Crystals of space group R3m compared by effective hole mass and minimum optical phonon frequency

Below are effective hole mass and minimum optical phonon frequency for 7 crystals of space group R3m. All numbers come from PBEsol calculations run in VASP.

| crystal | hole mass (mₑ) | min. optical phonon at Γ (cm⁻¹) |
|---|---|---|
| CsIO3 | 0.87 | 81.09 |
| Al2Ga2InN5 | 0.61 | 68.51 |
| AlGaIn2P4 | 0.21 | 44.70 |
| NaAgIBr | 0.78 | 43.60 |
| Al3In2AsP4 | 0.25 | 43.43 |
| Al4Sb3As | 0.18 | 41.49 |
| ZnCd4Te4Se | 0.14 | 22.12 |

Crystals with a higher minimum optical phonon frequency mostly have a larger effective hole mass as well, though not in every case. Al2Ga2InN5 and NaAgIBr go against this: Al2Ga2InN5 has the higher minimum optical phonon frequency (68.51 cm⁻¹ against 43.60 cm⁻¹), yet its effective hole mass is smaller, 0.61 mₑ against 0.78 mₑ. At 81.09 cm⁻¹, the minimum optical phonon frequency of CsIO3 is the highest in the set, while ZnCd4Te4Se sits at the bottom with 22.12 cm⁻¹.